Overview of maximum atomic spin moment and band gap on the k-point mesh in crystals that contain manganese

The following 17 crystals that contain manganese were calculated with r2SCAN in VASP 6.6.1. The table gives their maximum atomic spin moment and band gap on the k-point mesh. The calculations use geometries relaxed earlier with PBE+U. Gaps under 0.1 eV are given as zero.

```
crystal               max. spin moment of an atom (μB)  gap on the k-point mesh (eV)
BaSr2Mn2O7 (I4/mmm)                               2.86                          0.00
Ba2MnAlO5 (Imma)                                  3.85                          0.00
Mn6FeSbO12 (Cm)                                   4.11                          0.00
Li2MnSbO4 (Pmn2_1)                                4.37                          0.00
K3Mn6O13 (C2/m)                                   3.16                          0.00
MnNiAgO4 (Imma)                                   3.01                          0.00
Ba2Mn3Pd7O14 (C2/m)                               4.38                          0.22
V2MnCu2O8 (P-1)                                   4.38                          0.34
NaMn2PbF9 (C2/c)                                  3.82                          0.39
MnTl2NiF7 (Imma)                                  3.74                          0.80
Rb3KMn2O6 (P6_3/mcm)                              3.21                          1.15
MnCrF5 (C2/c)                                     4.61                          1.45
MnPb2Sb6O18 (R3m)                                 4.64                          2.27
K2MnNiF6 (R3m)                                    4.58                          2.43
NaMnNO4 (Pnma)                                    4.54                          2.47
MnAlBO4 (Ccc2)                                    4.58                          3.02
KZr2MnF11 (P-1)                                   4.65                          3.98
```

Across the table, KZr2MnF11 is at the top end of the maximum atomic spin moment range with 4.65 μB, and BaSr2Mn2O7 is at the bottom end with 2.86 μB. Crystals with a larger band gap on the k-point mesh tend to have a larger maximum atomic spin moment as well, though not without exception. One exception is Rb3KMn2O6 compared with Li2MnSbO4. Its band gap on the k-point mesh of 1.15 eV exceeds the 0.00 eV of Li2MnSbO4, while its maximum atomic spin moment of 3.21 μB is smaller than the 4.37 μB of Li2MnSbO4.